Crystals of space group Fm-3m: band gap, density and volume per atom

Listed below are 10 crystals of space group Fm-3m together with their band gap, density and volume per atom, as obtained from calculations with PW91 in GPAW. No calculation is involved in the mean atomic mass, which is fixed by the chemical formula.

```
crystal    mean atomic mass (u)  band gap (eV)  density (g/cm³)  volume per atom (Å³)
Li3Pb                      57.0            0.0              5.0                18.803
Fe3Sn                      71.6            0.0              8.7                13.615
Cu3Sn                      77.3            0.0              8.7                14.726
Cs2GeCl6                   61.2            2.2              3.1                32.613
Sr2HfTiO6                  49.8            2.5              6.3                13.210
InW3                      166.6            0.0             16.2                17.099
Cs2SnBr6                   96.0            1.4              4.1                39.311
ZrZnF6                     33.8            6.4              3.4                16.692
Sr2MoPbO6                  57.4            0.5              6.0                15.995
Cs2PbCl6                   76.2            1.4              3.6                34.945
```

As a rule, though not without exceptions, a higher density is accompanied by a smaller band gap. Against this tendency, Sr2HfTiO6 has a higher density than Cs2SnBr6 (6.3 g/cm³ and 4.1 g/cm³) but a larger band gap (2.5 eV and 1.4 eV). It is usual for PW91 to give band gaps below those found by measurement. Volumes obtained with PW91 tend to be slightly larger than measured values, which makes the densities slightly too low.